**Table of minimum direct gaps for crystals of space group P3m1 that contain sulfur**

The minimum direct gaps shown for these 7 crystals of space group P3m1 that contain sulfur come from evGW0@r2SCAN calculations run in VASP. Structural relaxation preceded these calculations and used r2SCAN. The mean atomic mass is not a calculated result but follows from the formula.

```
crystal    minimum direct gap (eV)  mean atomic mass (u)
MgZn3S4                        4.0                    44
Zn3HgS4                        2.0                    66
MgZn2SeS2                      3.3                    50
Zn2BeSeS2                      3.6                    47
MgSnPbS3                       1.0                    74
Zn2CdSeS2                      2.6                    64
ZnCd3S4                        2.4                    66
```

Where the mean atomic mass is higher, the minimum direct gap is usually smaller. MgZn3S4 has the largest minimum direct gap in the table (4.0 eV). The smallest belongs to MgSnPbS3 (1.0 eV).